The band gap, effective electron mass and effective hole mass shown in the table for 8 crystals that contain sulfur are not measured but computed, using PW91 as implemented in VASP 6.6.1. It should be kept in mind that the geometries come from a prior relaxation with PBE.

| crystal | structure | band gap (eV) | electron mass (mₑ) | hole mass (mₑ) |
|---|---|---|---|---|
| AlCuS2 | I-42d | 1.7 | 0.2 | 0.7 |
| CsInSO | Pmm2 | 0.3 | 0.3 | 1.2 |
| Ag3SbS3 | R3c | 0.9 | 0.4 | 0.6 |
| CsYSO | Pmm2 | 1.5 | 0.4 | 0.9 |
| ZrSn3S8 | R-3m | 0.7 | 0.5 | 1.0 |
| CdHg5S6 | C2 | 1.3 | 0.5 | 1.6 |
| CaSO4 | Pmn2_1 | 5.7 | 0.5 | 3.9 |
| TiSn3S8 | R-3m | 0.5 | 0.6 | 1.0 |

CaSO4 stands out with a band gap of 5.7 eV, the largest in the table, while the band gap of CsInSO, at 0.3 eV, is the smallest. No clear trend emerges when the band gap is set against the effective electron mass for the crystals listed here. Averaged over the 3 crystals that contain oxygen, the band gap comes to 2.5 eV. The remaining crystals give a mean of 1.0 eV. It is worth remembering that PW91 usually gives band gaps that are smaller than those measured.